**Lattice parameter a, maximum atomic spin moment and maximum zone-centre phonon frequency without LO shift in crystals with the half-Heusler structure, calculated values**

The lattice parameter a, maximum atomic spin moment and maximum zone-centre phonon frequency without LO shift shown for these 13 crystals with the half-Heusler structure come from PBEsol calculations run in VASP.

```
crystal,a (Å),max. spin moment of an atom (μB),"max. phonon at Γ, no LO shift (cm⁻¹)"
TiCuPt,5.7539,0.54,237.5
HfCoSi,5.7184,0.41,271.3
MnCoTe,5.7692,3.43,252.2
CoRuSi,5.4357,0.86,312.2
TbNiSb,6.2762,5.80,176.8
MnCoS,5.3480,3.30,282.7
GdPtSb,6.5687,6.81,151.7
GdPtBi,6.6855,6.81,131.4
VNiAs,5.5412,1.62,252.9
MnPtP,5.7778,3.67,228.6
TiTaSi,6.0821,1.02,287.6
TiVSi,5.9292,2.21,323.8
CoNiSi,5.2903,0.98,335.4
```

The maximum atomic spin moment and the lattice parameter a mostly rise together across the table. One exception is MnCoS. It has a larger maximum atomic spin moment than TiCuPt, 3.30 μB against 0.54 μB, but a smaller lattice parameter a, 5.3480 Å against 5.7539 Å.